The table below lists the effective electron mass and minimum direct gap of 7 crystals that contain oxygen, as they were calculated with PBEsol in FLEUR MaX-R8.1. The atomic positions and cells had been relaxed with r2SCAN before the present calculations were made. The column with the mean atomic mass did not come from the calculations but from the formulas.

```
crystal                    mean atomic mass (u)  electron mass (mₑ)  minimum direct gap (eV)
HfPbO3 (cubic perovskite)                  86.7                0.26                      2.4
SrHfO3 (cubic perovskite)                  62.8                0.47                      3.9
KLaSn2O6 (P4/mmm)                          51.1                0.21                      2.0
BaSiO3 (cubic perovskite)                  42.7                0.23                      1.6
Si2SnPbO8 (Cmmm)                           42.5                0.22                      1.0
KSbO3 (R-3)                                41.8                0.43                      3.2
Mg2ZnCdO4 (P3m1)                           36.3                0.24                      0.8
```

The minimum direct gap and the effective electron mass went largely together: a larger minimum direct gap usually came with a larger effective electron mass. One exception was KLaSn2O6: its minimum direct gap was larger than that of Mg2ZnCdO4 (2.0 eV against 0.8 eV), yet its effective electron mass, 0.21 mₑ, was smaller than the 0.24 mₑ of Mg2ZnCdO4. Of all the crystals listed, SrHfO3 had the largest minimum direct gap and Mg2ZnCdO4 the smallest.

Not all of these crystals were necessarily possible to make. The calculations did not decide this, and some existed only on paper.